We calculate the minimum optical phonon frequency and lattice parameter a of 15 crystals of the Cu3Au type with LDA, running SIESTA, and collect the results in this table. The mean atomic mass does not come from the calculations. It follows directly from the formula.

```
crystal,mean atomic mass (u),min. optical phonon at Γ (cm⁻¹),a (Å)
InCd3,113.01,72,4.3716
Au3Sn,177.41,65,4.1738
InAg3,109.61,106,4.1098
Ti3In,64.61,163,4.0709
Ag3Au,130.15,110,4.0269
Al3Au,69.48,81,3.9807
AgMo3,98.93,162,3.9256
AgPt3,173.28,127,3.9137
ZrIr3,166.97,148,3.9097
HfIr3,188.79,139,3.8925
Pd3Pt,128.59,144,3.8459
PdIr3,170.77,115,3.8176
VZn3,61.77,185,3.7005
Ni3Ge,62.18,178,3.5001
NiCu3,62.33,196,3.4855
```

NiCu3 shows the smallest lattice parameter a (3.4855 Å), while InCd3 shows the largest (4.3716 Å). Crystals with a larger lattice parameter a mostly have a lower minimum optical phonon frequency. The tendency does not hold for Ti3In and PdIr3. Although Ti3In has a larger lattice parameter a (4.0709 Å, against 3.8176 Å for PdIr3), its minimum optical phonon frequency of 163 cm⁻¹ is higher than the 115 cm⁻¹ of PdIr3. AgMo3 and HfIr3 give another counterexample. Compared with HfIr3, AgMo3 shows a larger lattice parameter a (3.9256 Å versus 3.8925 Å) together with a higher minimum optical phonon frequency (162 cm⁻¹ versus 139 cm⁻¹). Averaged over the 3 crystals that contain indium, the lattice parameter a comes to 4.1841 Å. The other crystals give a mean of 3.8477 Å.